### Net spin moments per atom for a set of crystals of three elements

Below are 10 crystals of three elements with their net spin moments per atom. The values come from PBEsol calculations run in Quantum ESPRESSO 7.5. No calculation lies behind the mean atomic mass. It follows directly from the formula.

```
crystal            net moment per atom (μB)  mean atomic mass (u)
Fe3PO7 (R3m)                          1.364                  28.2
Fe2Ni3Pt3 (P4mm)                      1.165                 109.1
MgCr2Se4 (spinel)                     0.857                  63.5
FeCuF4 (Cmmm)                         0.833                  32.6
CoNi2Cu3 (Cm)                         0.417                  61.2
YAl8Fe4 (I4/mmm)                      0.413                  40.6
Zn2CrGe2 (Imm2)                       0.374                  65.6
VFeO4 (Cmmm)                          0.264                  28.5
V2NiO6 (C2/m)                         0.222                  28.5
Ti2FeCo (Heusler)                     0.216                  52.6
```

Fe3PO7 has the largest net spin moment per atom in the table, 1.364 μB. The smallest net spin moment per atom belongs to Ti2FeCo, at 0.216 μB. Between the mean atomic mass and the net spin moment per atom, this table shows no clear connection. With 28.2 u and 28.5 u, Fe3PO7 and VFeO4 have almost equal mean atomic masses. Their net spin moments per atom, 1.364 μB and 0.264 μB, are clearly apart.